Calculations with r2SCAN in VASP gave the volume per atom and density of 11 crystals of space group Cm, which are listed here. The mean atomic mass in the table is taken from the chemical formula, not from the calculations.

| crystal | volume per atom (Å³) | density (g/cm³) | mean atomic mass (u) |
|---|---|---|---|
| Al3In2BN6 | 11.087 | 5.06 | 33.8 |
| Zr5HfCN5 | 12.143 | 8.17 | 59.7 |
| TaNb3N4O4 | 13.508 | 5.94 | 48.3 |
| Si14GeSn | 21.038 | 2.88 | 36.5 |
| Mg10Al3In | 21.474 | 2.42 | 31.3 |
| Si7Ge4Sn | 22.089 | 3.80 | 50.5 |
| Al2GaInAs2P2 | 22.852 | 4.09 | 56.3 |
| Zn2TeS | 23.851 | 5.05 | 72.6 |
| Mg2Ge2Te3S3 | 25.959 | 4.30 | 67.3 |
| Cd5PbS6 | 26.888 | 4.95 | 80.1 |
| Cd2TeS | 29.984 | 5.32 | 96.1 |

The mean atomic mass and the volume per atom generally rise together across the table. The tendency does not hold for Zr5HfCN5 and Mg10Al3In. Although Zr5HfCN5 has the higher mean atomic mass, 59.7 u compared with 31.3 u, its volume per atom of 12.143 Å³ is smaller than the 21.474 Å³ of Mg10Al3In. Cd2TeS shows the largest volume per atom, 29.984 Å³, while Al3In2BN6 shows the smallest volume per atom, 11.087 Å³. The mean volume per atom is 12.246 Å³ among the 3 crystals that contain nitrogen and 24.267 Å³ among the others.